We calculated the electron affinity and ionisation energy of 9 films that contain titanium with PBEsol, running the calculations in VASP. The table gathers the results. The geometry of each crystal comes from an earlier relaxation with PBE, a separate method.

```
crystal           crystal structure                    film  electron affinity (eV)  ionisation energy (eV)
TiGe(0001)                 P6_3/mmc                   7.6 Å                   4.510                    4.65
TiBrCl(100)                  P4/nmm                   4.6 Å                   3.372                    3.47
CaTiTeO2(11-20)                P3m1                   7.3 Å                   3.379                    4.19
ZrTiO4(100)                    C2/m                  10.3 Å                   4.147                    6.06
TiInAs2(11-20)                 P3m1                   6.3 Å                   4.839                    4.92
TiC(110)                zinc blende                  11.7 Å                   3.441                    3.55
Ti3Pt3SiGe2(100)              I-4m2                   8.4 Å                   4.271                    4.36
Ti3Se2O4(001)                     –  7 Å, Se at the surface                   5.595                    6.20
TiNiSi(110)            half-Heusler                   9.9 Å                   4.164                    4.19
```

The highest ionisation energy belongs to Ti3Se2O4(001) (6.20 eV), the lowest to TiBrCl(100) (3.47 eV). As a rough rule, crystals with a larger electron affinity also tend to have a higher ionisation energy.

TiGe(0001) and ZrTiO4(100) run against this tendency. TiGe(0001) has the larger electron affinity of the two (4.510 eV and 4.147 eV), while its ionisation energy is lower (4.65 eV and 6.06 eV). Averaged over the 3 crystals that contain oxygen, the ionisation energy is 5.48 eV, compared with 4.19 eV for the remaining crystals.